### Volume per atom and maximum atomic spin moment in crystals that contain indium

Calculated with PBE+U in VASP 6.6.1: volume per atom and maximum atomic spin moment of 11 crystals that contain indium.

| crystal | volume per atom (Å³) | max. spin moment of an atom (μB) |
|---|---|---|
| V2GaInO8 (P-3m1) | 13.55 | 0.0 |
| SrEu2In4Sn (Cmcm) | 31.24 | 6.8 |
| EuMgIn3Pd (P2_1/m) | 24.76 | 6.7 |
| Gd5In4Co2 (Pbam) | 24.23 | 7.1 |
| Ca2In2FeO6 (C2/m) | 13.84 | 4.2 |
| EuGa2In (I4_1/amd) | 24.99 | 6.8 |
| CsVInO4 (Imm2) | 21.79 | 0.9 |
| Eu4In2C (I4_1/amd) | 30.17 | 6.8 |
| Mn2In3TlO8 (R3m) | 13.99 | 4.6 |
| Sr3InNiO6 (R-3c) | 14.06 | 1.5 |
| Gd2In3Ru2 (Pnma) | 22.41 | 7.0 |

The volume per atom ranges from 13.55 Å³ for V2GaInO8 to 31.24 Å³ for SrEu2In4Sn. The table shows a tendency: a larger maximum atomic spin moment goes mostly with a larger volume per atom. Gd5In4Co2 and SrEu2In4Sn go against this. Gd5In4Co2 has the larger maximum atomic spin moment (7.1 μB against 6.8 μB), yet its volume per atom is smaller: 24.23 Å³ against 31.24 Å³. Averaged over the 5 crystals that contain oxygen, the volume per atom comes to 15.45 Å³. Over the others it comes to 26.30 Å³.